### Poisson's ratio, Young's modulus and lattice parameter a of crystals of space group Pmm2 that contain selenium

The Poisson's ratio, Young's modulus and lattice parameter a given here for 12 crystals of space group Pmm2 that contain selenium were obtained by calculation, with PBEsol as the method and GPAW 26.7.0 as the code.

```
crystal      Poisson's ratio  Young's modulus (GPa)  a (Å)
Mg3CdTe3Se             0.357                   34.4   4.48
Mg3CdTe2SeS            0.358                   37.8   4.35
Hg4TeSe3               0.370                   38.0   4.41
Cd4TeSeS2              0.365                   43.6   4.28
Cd3HgSe2S2             0.371                   44.0   4.22
MgZnTeSe               0.336                   47.6   4.21
ZnHgTeSe               0.339                   49.4   4.27
ZnCdTeSe               0.333                   51.7   4.25
Zn3HgTe2Se2            0.323                   57.9   4.20
GeSnTeSe               0.272                   58.9   4.15
SnPbSeS                0.280                   63.1   4.18
InCuSeS                0.347                   64.4   3.99
```

Looking at the lattice parameter a column, Mg3CdTe3Se stands at the top with 4.48 Å, whereas InCuSeS, at 3.99 Å, has the smallest lattice parameter a of the table. In general, a larger lattice parameter a goes along with a lower Young's modulus in these crystals, with some exceptions.

A counterexample appears with ZnHgTeSe and Cd3HgSe2S2: with 4.27 Å against 4.22 Å, ZnHgTeSe has the larger lattice parameter a, and still its Young's modulus is higher, at 49.4 GPa compared with 44.0 GPa. The 9 crystals that contain tellurium have a mean lattice parameter a of 4.29 Å, while the remaining crystals average 4.13 Å.